For this exercise we took 14 crystals that contain nitrogen and calculated their density and volume per atom with PET-MAD-S 1.6, using UPET. The results are in the table. Unlike the other columns, the mean atomic mass needed no calculation. We worked it out from the formula.

| crystal | structure | mean atomic mass (u) | density (g/cm³) | volume per atom (Å³) |
|---|---|---|---|---|
| LiH2N | I-4 | 5.7 | 1.224 | 7.8 |
| InB2N3 | Cmc2_1 | 29.7 | 6.052 | 8.2 |
| Cu2HN | R3m | 35.5 | 6.238 | 9.5 |
| NbMo2N3 | P-3m1 | 54.5 | 8.797 | 10.3 |
| Ta2W3C2N3 | Amm2 | 97.9 | 15.415 | 10.6 |
| Ta2Mo2CN3 | P3m1 | 76.0 | 11.866 | 10.6 |
| GaAl3N4 | Pm | 25.8 | 4.025 | 10.7 |
| HfW2N3 | P-3m1 | 98.0 | 15.260 | 10.7 |
| BaSi6N8 | Imm2 | 27.9 | 3.865 | 12.0 |
| YAl2Ga4InN8 | Cm | 40.5 | 5.462 | 12.3 |
| YAl2N3 | Cm | 30.8 | 4.121 | 12.4 |
| SrLiN | P4_2/mmc | 36.2 | 3.333 | 18.0 |
| Ga4As3N | P3m1 | 64.7 | 5.433 | 19.8 |
| In3Sb2N | P3m1 | 100.3 | 5.995 | 27.8 |

Looking down the density column, we found the largest value for Ta2W3C2N3 (15.415 g/cm³) and the smallest for LiH2N (1.224 g/cm³). As a rule, a higher mean atomic mass went along with a higher density in this table. The rule was a tendency, and it had exceptions. Not all crystals followed this. Compared with Cu2HN, Ga4As3N had a higher mean atomic mass, 64.7 u against 35.5 u, and still a lower density, 5.433 g/cm³ against 6.238 g/cm³. Ga4As3N turned out less dense than Cu2HN even though its atoms were heavier. This was because the volume per atom of Ga4As3N was 19.8 Å³, compared with 9.5 Å³ for Cu2HN. Since density equals mean atomic mass over volume per atom, the larger volume outweighed the higher mass.